**Band gaps of crystals of three elements**

Calculated values of the band gaps for 11 crystals of three elements are collected in the table. The calculations used M05-2X in VASP 6.6.1. Before these calculations, the structures had been relaxed with another method, r2SCAN. Only the formula is needed for the mean atomic mass, so it does not depend on the calculations.

| crystal | structure | mean atomic mass (u) | band gap (eV) |
|---|---|---|---|
| Mg5CdTe6 | P31m | 83.29 | 5.173 |
| Be5CdTe6 | P31m | 76.92 | 5.075 |
| Zn5CdTe6 | P31m | 100.41 | 4.681 |
| NbCu3S4 | I-42m | 51.47 | 4.015 |
| NbCu3Se4 | I-42m | 74.93 | 3.637 |
| MgCdTe2 | P-3m1 | 97.98 | 3.064 |
| In4PN3 | P6_3mc | 66.53 | 3.014 |
| In8P7N | P3m1 | 71.84 | 2.540 |
| BaSrSn | half-Heusler | 114.55 | 2.438 |
| BaSrGe | half-Heusler | 99.19 | 2.187 |
| BaSrSi | half-Heusler | 84.35 | 2.157 |

For these crystals, the mean atomic mass does not follow the band gap in any clear way. Of all the crystals listed, Mg5CdTe6 has the largest band gap (5.173 eV) and BaSrSi the smallest (2.157 eV). MgCdTe2 and In4PN3 have nearly the same band gap (3.064 eV and 3.014 eV), but clearly different values of mean atomic mass: 97.98 u and 66.53 u. For BaSrSi 2.157 eV, BaSrGe 2.187 eV, BaSrSn 2.438 eV, where a single element moves down its group, the band gap rises every time.